## Table of change in volume per atom and distance to the site's neighbours across point defects in crystals that contain germanium

For 15 point defects in crystals that contain germanium we calculated the change in volume per atom and distance to the site's neighbours with CHGNet 0.3.0, using the chgnet package. The results are collected in the table below.

| crystal | crystal structure | defect | change in volume (%) | mean distance to neighbours (Å) |
|---|---|---|---|---|
| Ge | diamond | 6.25% N | -5.9 | 2.072 |
| HfTi2GeO8 | P3 | 12.5% N | 3.3 | 1.919 |
| MoSiGe | I4mm | 20% Cu | -1.4 | 2.650 |
| SiGe | zinc blende | 6.25% As | -0.3 | 2.432 |
| Si5Ge3 | Cm | 8.33% Al | 0.3 | 2.507 |
| MoGe2 | Pnma | 12.5% Sb | 3.9 | 3.007 |
| Rb2GeS3 | C2/m | 16.7% Br | 7.3 | 3.228 |
| MnCoGe2 | P6/mmm | Pd-doped, cell of 36 atoms | 2.3 | 2.636 |
| Si5GeN8 | Cc | Ce-doped, cell of 28 atoms | 6.2 | 2.144 |
| Ge3Sn | P3m1 | 25% Ga | -2.4 | 2.528 |
| Ni2Ge | Pnma | 12.5% Si | -0.9 | 2.452 |
| Si4Ge3Sn2C3 | Pmm2 | Ga-doped, cell of 24 atoms | 0.8 | 2.447 |
| Ge3Sn3N8 | R-3m | In-doped, cell of 28 atoms | 2.6 | 2.124 |
| FeGe | P6/mmm | 16.7% Si | -1.7 | 2.491 |
| Si2Ge3Sn | P3m1 | Mg-doped, cell of 48 atoms | -0.6 | 2.658 |

The distance to the site's neighbours spans a range from 1.919 Å for HfTi2GeO8 with 12.5% N up to 3.228 Å for Rb2GeS3 with 16.7% Br. There is no clear connection here between change in volume per atom and distance to the site's neighbours.